Computed volumes per atom of crystals that contain bismuth

In this experiment 9 crystals that contain bismuth were calculated with PET-OMat-S in UPET, and their volumes per atom are set out below. The column of mean atomic mass derives from the formula alone, not from the calculations.

```
crystal                volume per atom (Å³)  mean atomic mass (u)
In5Bi3 (I4/mcm)                        29.9                   150
InAuBi (half-Heusler)                  27.4                   174
CaMgMn2Bi4 (Pmm2)                      26.4                   126
DyPtBi (half-Heusler)                  25.5                   189
InBBiAs (R3m)                          25.5                   102
CaBiCN (R3m)                           24.1                    69
Ga2BiN3 (P3m1)                         14.5                    65
SrTa2Bi2O9 (I4/mmm)                    13.9                    72
IrBiO3 (P4mm)                          13.3                    90
```

Of the crystals in the table, In5Bi3 has the largest volume per atom, at 29.9 Å³, and IrBiO3 the smallest, at 13.3 Å³. The mean atomic mass and the volume per atom broadly go together: crystals whose mean atomic mass is higher mostly have a larger volume per atom. The tendency fails for DyPtBi relative to In5Bi3: the mean atomic mass is higher for DyPtBi (189 u, as against 150 u), whereas the volume per atom is smaller (25.5 Å³, as against 29.9 Å³). For the 3 crystals that contain indium, the mean volume per atom comes to 27.6 Å³. The remaining crystals average 19.6 Å³.